Below are calculated values of volume per atom and Fermi velocity for 6 crystals that contain silicon. The calculations used LDA in Quantum ESPRESSO 7.5. Unlike the other columns, the mean atomic mass follows directly from the formula.

```
crystal	structure	mean atomic mass (u)	volume per atom (Å³)	mean Fermi velocity (×10⁵ m/s)
TiSiCN	P4/mmm	25.5	8.983	6.77
GaSi	CsCl type	48.9	15.868	14.54
WSiC2	P-4m2	59.0	11.448	4.03
TiTaSi2	P4/mmm	71.2	15.920	4.03
VWSi2	Pmmm	72.7	13.120	5.24
ZrTaSi2	R-3m	82.1	17.362	4.30
```

The largest volume per atom here is 17.362 Å³, for ZrTaSi2. The smallest is 8.983 Å³, for TiSiCN. A higher mean atomic mass usually goes with a larger volume per atom here. This is a tendency, not a strict rule. WSiC2 and GaSi do not fit the tendency. The mean atomic mass is 59.0 u for WSiC2 and 48.9 u for GaSi. The volume per atom is 11.448 Å³ for WSiC2 and 15.868 Å³ for GaSi, so the volume per atom of WSiC2 is smaller. Measured volumes are usually slightly larger than those from LDA. So the densities here are likely slightly too high.